## Computed density, lattice parameter a and formation energy of crystals with the antifluorite structure

The table lists density, lattice parameter a and formation energy for 12 crystals with the antifluorite structure. All values were calculated with rSCAN in GPAW.

| crystal | density (g/cm³) | a (Å) | formation energy (eV/atom) |
|---|---|---|---|
| Li2S | 1.65 | 5.70 | -1.51 |
| Mg2Pt | 6.67 | 6.24 | -0.65 |
| In2Rh | 8.74 | 6.32 | -0.40 |
| Rh2P | 9.29 | 5.53 | -0.79 |
| Cd2Pt | 10.77 | 6.37 | -0.28 |
| Zn2Pt | 10.56 | 5.90 | -0.38 |
| In2Au | 9.95 | 6.58 | -0.30 |
| In2Pd | 8.56 | 6.39 | -0.48 |
| In2Ag | 7.77 | 6.61 | -0.06 |
| Ga2Pt | 10.66 | 5.93 | -0.64 |
| K2Te | 2.50 | 8.18 | -1.19 |
| Rh2Bi | 11.67 | 6.18 | 0.08 |

Where the density is higher, the formation energy is usually higher too. The tendency does not hold for Ga2Pt and In2Ag. Ga2Pt has a higher density (10.66 g/cm³ vs. 7.77 g/cm³). Its formation energy is nonetheless lower (-0.64 eV/atom vs. -0.06 eV/atom). Rh2Bi has the highest density in the table, at 11.67 g/cm³. Li2S has the lowest, at 1.65 g/cm³.